The table below lists the formation energy and band gap of 14 crystals of space group Pmm2 that contain chlorine. All values were calculated with PBEsol in VASP. Calculations of this kind do not show whether all of these crystals can be made. Some of them exist only on paper.

| crystal | formation energy (eV/atom) | band gap (eV) |
|---|---|---|
| NaLiAg2Cl4 | −1.116 | 1.90 |
| Cs2Pb2Br3Cl3 | −1.470 | 1.69 |
| Rb2Pb2IBr2Cl3 | −1.363 | 1.60 |
| CsRbPb2IBr2Cl3 | −1.391 | 1.56 |
| Cs2Pb2IBr2Cl3 | −1.421 | 1.52 |
| Ca6As2IBr3Cl2 | −1.879 | 1.42 |
| CsGeI2Cl | −1.139 | 0.67 |
| CsSnIBrCl | −1.288 | 0.53 |
| Ga2Sb2P3Cl3 | −0.194 | 0.00 |
| CuAuICl | −0.117 | 0.00 |
| CaMgAsCl | −1.272 | 0.00 |
| V2Sb2P3Cl3 | −0.219 | 0.00 |
| SrCdAsCl | −1.062 | 0.00 |
| Fe2Sb2P3Cl3 | −0.064 | 0.00 |

The 4 crystals that contain lead have a mean band gap of 1.59 eV. For the others, a mean of 0.45 eV is found. When the crystals are compared in pairs, the one with the higher formation energy usually has the smaller band gap. Not all crystals follow the trend, as NaLiAg2Cl4 and Ca6As2IBr3Cl2 show. The formation energy is higher for NaLiAg2Cl4 (−1.116 eV/atom versus −1.879 eV/atom), but the band gap of NaLiAg2Cl4, 1.90 eV, is larger than that of Ca6As2IBr3Cl2, 1.42 eV.